The table lists maximum zone-centre phonon frequency without LO shift, transverse speed of sound, bulk modulus and Poisson's ratio for 17 crystals of space group C2/m, calculated with PET-OMat-S in UPET 0.3.1.

```
crystal,"max. phonon at Γ, no LO shift (cm⁻¹)",transverse speed of sound (km/s),bulk modulus (GPa),Poisson's ratio
YAlIn2N4,606,3.61,160,0.269
Al2NiRh,359,2.71,148,0.352
Nb5C2N3,648,4.19,282,0.291
Sc5Al3N8,696,5.80,208,0.225
Ti5MoC6,711,5.68,265,0.225
VMo3N2,645,3.78,273,0.305
CuAu4,180,0.97,134,0.443
Ta2O5,973,2.12,80,0.356
CoNi2Ru,263,3.20,200,0.283
Hf3Nb3C2N4,626,3.61,260,0.273
Hg4Te2SeS,137,1.26,46,0.354
RbKLa2Te4,138,1.71,24,0.262
Hf3Co4Ni2Si6,506,3.12,180,0.296
Y3Al4N7,818,4.44,151,0.239
Co2RhRu,240,3.38,180,0.224
Ti5Al3N8,676,5.82,259,0.238
Hf6C5,672,3.48,204,0.204
```

Crystals with a higher transverse speed of sound mostly have a higher bulk modulus, with some exceptions. One exception: the transverse speed of sound of Y3Al4N7 is higher than that of Hf6C5, 4.44 km/s against 3.48 km/s, yet its bulk modulus, 151 GPa, is lower than 204 GPa. The 4 crystals that contain carbon have a mean bulk modulus of 253 GPa, the rest 157 GPa. Some of these crystals exist only on paper, and calculations of this kind do not show which ones can be made.